## Calculated net spin moments per atom of crystals of four elements

For 9 crystals of four elements, the net spin moments per atom were calculated in VASP 6.6.1 with LAK. The results are tabulated here. All structures had been relaxed with r2SCAN prior to the calculations. The mean atomic mass is not a calculated result. It follows from the formula.

| crystal | structure | net moment per atom (μB) | mean atomic mass (u) |
|---|---|---|---|
| Al6CoPtRh4 | P4/mmm | 0.06 | 68.96 |
| TiNbV2O8 | P2/m | 0.25 | 30.89 |
| YTiAl2O6 | R3 | 0.10 | 28.67 |
| Fe4Co2SiGe | P-4m2 | 1.54 | 55.25 |
| CoCu2SiS4 | I-42m | 0.00 | 42.79 |
| Nb2VWO8 | Cmm2 | 0.24 | 45.72 |
| Ti2NbVO8 | C222 | 0.17 | 30.63 |
| LaAl2FeO6 | P4/mmm | 0.50 | 34.47 |
| TiCrCN | Cm | 0.00 | 31.47 |

No clear relation between the net spin moment per atom and the mean atomic mass is seen in this table.